What follows is a table of 9 point defects in crystals that contain sulfur together with their distance to the site's neighbours and substitution energy, each value calculated with PBEsol in GPAW.

```
crystal    crystal structure                             defect  mean distance to neighbours (Å)  substitution energy (eV)
MoS2                       –  In-doped, sheet, cell of 36 atoms                           2.5848                      5.47
Ga2FeS4                    –  Cu-doped, sheet, cell of 28 atoms                           2.4189                     -0.02
GaS                        –  As-doped, sheet, cell of 36 atoms                           2.3953                      2.12
Cu3SbS4                I-42m          W-doped, cell of 32 atoms                           2.2459                     -0.54
PtSeS                      –   P-doped, sheet, cell of 36 atoms                           2.3077                      0.99
Na2Cd3S4               P-43m         Pt-doped, cell of 36 atoms                           2.3978                      3.61
Hf3Se5S                    –  Te-doped, sheet, cell of 36 atoms                           2.8716                      1.27
Al2CuS4                    –  Zn-doped, sheet, cell of 28 atoms                           2.2895                     -0.26
Cu2ZnSnS4                I-4         Nb-doped, cell of 32 atoms                           2.3436                     -0.46
```

Of the crystals in the table, Te-doped Hf3Se5S has the largest distance to the site's neighbours, at 2.8716 Å, and W-doped Cu3SbS4 the smallest distance to the site's neighbours, at 2.2459 Å. Comparing the columns shows that a larger distance to the site's neighbours mostly accompanies a higher substitution energy, even if the pattern has exceptions. The tendency does not hold for As-doped GaS and Cu-doped Ga2FeS4. Here the crystal with the higher substitution energy is As-doped GaS (2.12 eV against -0.02 eV), but the distance to the site's neighbours of As-doped GaS (2.3953 Å) is smaller than that of Cu-doped Ga2FeS4 (2.4189 Å). If the crystals that contain copper are taken separately, their 3 values of distance to the site's neighbours average 2.2930 Å, whereas the others average 2.4960 Å. The workflow considers neutral defects only, with energies for atoms taken from or given to the pure elements.